Maximum gap near the Fermi level and change in volume per atom of point defects in crystals that contain silicon

This table covers 16 point defects in crystals that contain silicon. For each, it gives the maximum gap near the Fermi level and change in volume per atom, calculated with PBEsol in VASP.

\begin{tabular}{lrrrr}
\hline
crystal & crystal structure & defect & max. gap near the Fermi level (eV) & change in volume (\%) \\
\hline
Si3Ge & P-4m2 & As-doped, cell of 32 atoms & 0.27 & -0.3 \\
Si6Ge & Cm & Sb-doped, cell of 28 atoms & 0.34 & 1.2 \\
Si & diamond & Al-doped, cell of 32 atoms & 0.38 & 0.8 \\
Si2GeN4 & Imma & Bi-doped, cell of 28 atoms & 0.51 & 5.5 \\
TiSiC2 & P6\_3mc & Nb-doped, cell of 32 atoms & 0.77 & 0.8 \\
SiC & zinc blende & 6.25\% N & 1.07 & -0.9 \\
SiPbC2 & P-4m2 & Al-doped, cell of 32 atoms & 1.15 & -2.5 \\
Si4SnC5 & I-4 & P-doped, cell of 40 atoms & 1.36 & 2.8 \\
Si3N4 & I-43d & Ce-doped, cell of 28 atoms & 1.38 & 6.2 \\
SiGeO4 & P-42\_1m & 12.5\% N & 2.28 & 1.7 \\
BeSiN2 & I-42d & S-doped, cell of 32 atoms & 2.45 & 4.2 \\
Hf3Si3N8 & R3 & O-doped, cell of 28 atoms & 2.51 & 1.6 \\
LaNbSi2O8 & I-4m2 & Al-doped, cell of 48 atoms & 2.59 & 0.4 \\
TiSiO4 & F-43m & 25\% F & 3.89 & 7.7 \\
Ba2SiO4 & Pnma & La-doped, cell of 28 atoms & 4.33 & -0.3 \\
SiO2 & P4\_12\_12 & Ge-doped, cell of 24 atoms & 5.07 & -0.6 \\
\hline
\end{tabular}

The maximum gap near the Fermi level is largest for Ge-doped SiO2, at 5.07 eV, and smallest for As-doped Si3Ge, at 0.27 eV. No clear trend connects the change in volume per atom with the maximum gap near the Fermi level in this set.